Using SevenNet 0.13.0 at the SevenNet-0 level, I obtained the outward shift of the neighbours and maximum shift of a host atom for 11 point defects in crystals that contain hafnium, as tabulated below.

| crystal | crystal structure | defect | mean outward shift of neighbours (Å) | max. shift of a host atom (Å) |
|---|---|---|---|---|
| ZrHfSiGeO8 | I-4m2 | O vacancy (next to 1 Si), cell of 35 atoms | -0.195 | 0.257 |
| Hf2GeSnO8 | Cmmm | Ge-on-Hf antisite, cell of 24 atoms | -0.102 | 0.141 |
| Zr3HfO8 | Amm2 | Hf-on-Zr antisite (site 1 of 2), cell of 24 atoms | -0.034 | 0.034 |
| Zr2HfN3 | Cm | N vacancy (site 1 of 6), cell of 35 atoms | 0.004 | 0.076 |
| Hf3CN2 | I4/mmm | N-on-C antisite, cell of 30 atoms | 0.008 | 0.027 |
| Zr3HfCN3 | Amm2 | N-on-C antisite, cell of 32 atoms | 0.013 | 0.045 |
| HfTiGa4 | I-4m2 | Ga-on-Ti antisite, cell of 24 atoms | 0.022 | 0.215 |
| HfTaNbC3 | P3m1 | Hf vacancy, cell of 23 atoms | 0.067 | 0.070 |
| Hf2TaNbC4 | P2/m | C vacancy (next to 3 Hf, 1 Nb and 2 Ta), cell of 31 atoms | 0.078 | 0.086 |
| Hf3Al4C6 | R-3m | Hf vacancy (site 1 of 2), cell of 51 atoms | 0.094 | 0.197 |
| Zr3HfTi2N6 | P-3m1 | Ti vacancy, cell of 47 atoms | 0.118 | 0.123 |

The Ti vacancy in Zr3HfTi2N6 shows the largest outward shift of the neighbours in the table, 0.118 Å, while the O vacancy in ZrHfSiGeO8 shows the smallest, -0.195 Å. Within this table, the maximum shift of a host atom and the outward shift of the neighbours appear to be unrelated. I find a mean outward shift of the neighbours of -0.110 Å for the 3 crystals that contain oxygen, and of 0.050 Å for all others.